For 8 crystals of space group R3c that contain sulfur, the table gives the density and formation energy. These values come from calculations with PET-MAD-S 1.6, carried out in UPET. The mean atomic mass in the table is taken from the formula rather than from the calculations.

```
crystal  density (g/cm³)  mean atomic mass (u)  formation energy (eV/atom)
Cu3AsS3             4.77                  51.7                      -0.237
LiSbS3              3.71                  45.0                      -0.452
GaInS3              4.62                  56.1                      -0.694
LiVS3               2.89                  30.8                      -0.935
AlInS3              4.05                  47.6                      -0.974
Na3AsS3             2.58                  34.3                      -1.032
LiNbS3              3.36                  39.2                      -1.130
LiTaS3              4.97                  56.8                      -1.163
```

If we compare the density with the mean atomic mass, we find that the two rise together for the most part. Cu3AsS3 does not fit this tendency: its density is higher than that of GaInS3 (4.77 g/cm³ against 4.62 g/cm³), yet its mean atomic mass is lower (51.7 u against 56.1 u). Although the atoms of GaInS3 are heavier, it is the less dense of the two. The reason is that they take up more room, with a volume per atom of 20.2 Å³ against 18.0 Å³ for Cu3AsS3, and density is the mean atomic mass divided by the volume per atom. If we change only one element and move it down its group, the density rises at each step: LiVS3 2.89 g/cm³, LiNbS3 3.36 g/cm³, LiTaS3 4.97 g/cm³.